# Table of formation energy and maximum atomic spin moment for crystals that contain nickel

For 14 crystals that contain nickel, the table gives the formation energy and maximum atomic spin moment as calculated with PBEsol. The calculations were run in SIESTA. Unlike the other columns, the mean atomic mass needs no calculation, since it is fixed by the formula alone.

```
crystal      structure  formation energy (eV/atom)  mean atomic mass (u)  max. spin moment of an atom (μB)
FeNi2Pt           Pmma                     -0.1433                 92.08                              2.96
MnFe2Ni9         P-3m1                     -0.1014                 57.91                              3.22
FeCoNi2           Pmma                     -0.0641                 58.04                              2.65
Mn3Ni2Pt          Pmma                     -0.0605                 79.55                              3.60
CoNiSi    half-Heusler                     -0.0529                 48.57                              1.11
FeNi5             Pmmm                     -0.0379                 58.22                              2.70
CoNiPdPt            Pm                     -0.0157                104.78                              1.92
Fe2Ni           I4/mmm                     -0.0088                 56.79                              2.42
CoNi3           I4/mmm                     -0.0030                 58.75                              1.70
InNi3             Pmmm                      0.0255                 72.72                              0.29
Co8NiRu           P3m1                      0.0613                 63.12                              1.66
Ni6AuHg          P-6m2                      0.1100                 93.71                              0.44
InCoNiCu         F-43m                      0.2023                 74.00                              1.00
Co2Ni           I4/mcm                      0.2593                 58.85                              1.74
```

In this table, a larger maximum atomic spin moment mostly goes along with a lower formation energy. InNi3 and Co2Ni are one counterexample. The maximum atomic spin moment of Co2Ni (1.74 μB) is larger than that of InNi3 (0.29 μB), but the formation energy of Co2Ni (0.2593 eV/atom) is higher than that of InNi3 (0.0255 eV/atom). Likewise, Fe2Ni has a larger maximum atomic spin moment than CoNiSi (2.42 μB and 1.11 μB), while its formation energy is higher than that of CoNiSi (-0.0088 eV/atom and -0.0529 eV/atom).